Mean nearest-neighbour distance and minimum direct gap across crystals of three elements

This table gathers the mean nearest-neighbour distance and minimum direct gap of 16 crystals of three elements, all computed at the PBE0 level with the unnamed plane-wave code.

```
crystal	mean nearest-neighbour distance (Å)	minimum direct gap (eV)
InSbF6 (R-3)	2.03	5.70
W2SO5 (P4mm)	1.86	2.57
Ca2SiO4 (I4/mmm)	1.94	7.71
CuBSe2 (I-42d)	2.16	3.07
CaPbO3 (R-3)	2.17	3.91
ZnGeP2 (I-42d)	2.34	2.73
CaSnO3 (R-3)	2.10	5.88
ZnGeSb2 (I-42d)	2.65	1.10
Sn5PbTe6 (C2/m)	3.17	0.99
AlGa3P4 (R3m)	2.36	3.31
AlCuSe2 (I-42d)	2.41	2.95
CaGeO3 (R-3)	1.96	6.96
ZnGeAs2 (I-42d)	2.45	1.62
CaTiO3 (R-3)	1.95	6.26
InCuSe2 (I-42d)	2.49	1.47
InPF6 (R-3)	1.80	6.81
```

Among these crystals, Sn5PbTe6 has the largest mean nearest-neighbour distance, at 3.17 Å, and InPF6 the smallest, at 1.80 Å. As a rule, though not without exceptions, the mean nearest-neighbour distance falls as the minimum direct gap rises. One departure from the rule concerns CaPbO3 and W2SO5. Although CaPbO3 has the larger minimum direct gap (3.91 eV, compared with 2.57 eV), its mean nearest-neighbour distance of 2.17 Å is larger than the 1.86 Å of W2SO5. Replacing one element by its heavier neighbours in the same group raises the mean nearest-neighbour distance each time: ZnGeP2 2.34 Å, ZnGeAs2 2.45 Å, ZnGeSb2 2.65 Å.